# Crystals of two elements: minimum optical phonon frequency, transverse speed of sound, linear thermal expansion coefficient at 300 K and longitudinal speed of sound

For 10 crystals of two elements, the table gives the minimum optical phonon frequency, transverse speed of sound, linear thermal expansion coefficient at 300 K and longitudinal speed of sound as calculated with PET-OMAD-S in UPET.

| crystal | min. optical phonon at Γ (cm⁻¹) | transverse speed of sound (km/s) | linear thermal expansion at 300 K (×10⁻⁶/K) | longitudinal speed of sound (km/s) |
|---|---|---|---|---|
| NaZn2 (cubic Laves) | 96.1 | 2.169 | 37 | 3.82 |
| Ca2Pb (antifluorite) | 121.7 | 1.739 | 32 | 3.16 |
| SrPb (Cmcm) | 35.5 | 1.515 | 22 | 2.64 |
| CaI2 (Pnnm) | 29.7 | 1.324 | 21 | 2.57 |
| Ca2Si (antifluorite) | 186.7 | 3.377 | 18 | 5.99 |
| NbPd2 (Immm) | 129.5 | 2.718 | 11 | 5.30 |
| HfPt (Cmcm) | 92.8 | 1.917 | 8 | 3.95 |
| Al2Pt (antifluorite) | 239.5 | 2.370 | 8 | 4.90 |
| GaMo3 (Pm-3n) | 146.0 | 3.492 | 6 | 6.27 |
| CrB (I4_1/amd) | 184.8 | 5.613 | 6 | 9.23 |

Crystals with a higher minimum optical phonon frequency mostly have a higher transverse speed of sound as well. An exception: Al2Pt, with a higher minimum optical phonon frequency than GaMo3 (239.5 cm⁻¹ against 146.0 cm⁻¹), has a transverse speed of sound of 2.370 km/s, which is lower than the 3.492 km/s of GaMo3. In the table, Al2Pt has the highest minimum optical phonon frequency, at 239.5 cm⁻¹, and CaI2 has the lowest minimum optical phonon frequency, at 29.7 cm⁻¹.